### Notes on crystals of space group Cm: minimum optical phonon frequency and Young's modulus

Below you find the minimum optical phonon frequency and Young's modulus for 15 crystals of space group Cm. The numbers are calculated values. We used MACE-MPA-0+D3(BJ) in MACE.

| crystal | min. optical phonon at Γ (cm⁻¹) | Young's modulus (GPa) |
|---|---|---|
| Bi3Sb3Te5Se4 | 38.2 | 43.1 |
| ZrTiPb2O6 | 26.4 | 91.0 |
| MgSn5O6 | 44.9 | 43.9 |
| Mo3SeS5 | 148.4 | 114.8 |
| ZrHf2Se4S2 | 50.3 | 62.6 |
| W2TeSe2S | 89.2 | 92.0 |
| Sn3Se5S | 34.2 | 43.2 |
| Bi3SbTe5Se | 38.6 | 42.6 |
| In6SbAs2P3 | 38.7 | 61.1 |
| BiSb3Te3Se3 | 40.0 | 42.2 |
| TaNbAl2O8 | 101.9 | 193.3 |
| Hf2SeS3 | 54.4 | 63.8 |
| Al8Se7S | 24.2 | 47.1 |
| Ba2SrTi3O9 | 101.0 | 173.3 |
| YSc4In2N7 | 102.6 | 298.6 |

The minimum optical phonon frequency spans a range from 24.2 cm⁻¹ for Al8Se7S to 148.4 cm⁻¹ for Mo3SeS5. Crystals with a higher Young's modulus tend to have a higher minimum optical phonon frequency as well.

Take ZrTiPb2O6 and MgSn5O6. The Young's modulus of ZrTiPb2O6 is higher, 91.0 GPa against 43.9 GPa. But its minimum optical phonon frequency is lower, 26.4 cm⁻¹ against 44.9 cm⁻¹. The Young's modulus of ZrTiPb2O6 is 91.0 GPa, that of W2TeSe2S is 92.0 GPa. These are close. Yet the minimum optical phonon frequency is 26.4 cm⁻¹ for ZrTiPb2O6 and 89.2 cm⁻¹ for W2TeSe2S.